**Mean nearest-neighbour distance, lattice parameter b and formation energy of crystals of space group Imm2 that contain nitrogen: calculated values**

Listed below are 7 crystals of space group Imm2 that contain nitrogen with their mean nearest-neighbour distance, lattice parameter b and formation energy. These are calculated values, obtained with SCAN in VASP. The column for mean atomic mass requires no calculation, since it follows from the formula.

| crystal | mean nearest-neighbour distance (Å) | b (Å) | formation energy (eV/atom) | mean atomic mass (u) |
|---|---|---|---|---|
| YSc3InN5 | 2.27 | 4.622 | -1.68 | 40.86 |
| TiTaN2 | 2.18 | 5.570 | -1.45 | 64.21 |
| TaNbN2 | 2.23 | 5.775 | -1.27 | 75.47 |
| YAl3InN5 | 2.08 | 4.481 | -1.09 | 35.47 |
| TaCrN2 | 2.11 | 5.447 | -0.91 | 65.24 |
| TaMoN2 | 2.18 | 5.697 | -0.87 | 76.23 |
| YGa3InN5 | 2.14 | 4.590 | -0.38 | 48.29 |

The lattice parameter b is largest for TaNbN2 and smallest for YAl3InN5, at 5.775 Å and 4.481 Å. The mean atomic mass and the lattice parameter b tend to rise together: crystals with a higher mean atomic mass mostly show a larger lattice parameter b.

An exception can be seen in TaCrN2, whose mean atomic mass (65.24 u) is higher than that of TiTaN2 (64.21 u), while its lattice parameter b (5.447 Å) is smaller than that of TiTaN2 (5.570 Å). Of the crystals in the table, 3 contain indium. Their mean lattice parameter b is 4.564 Å, while that of the others is 5.622 Å.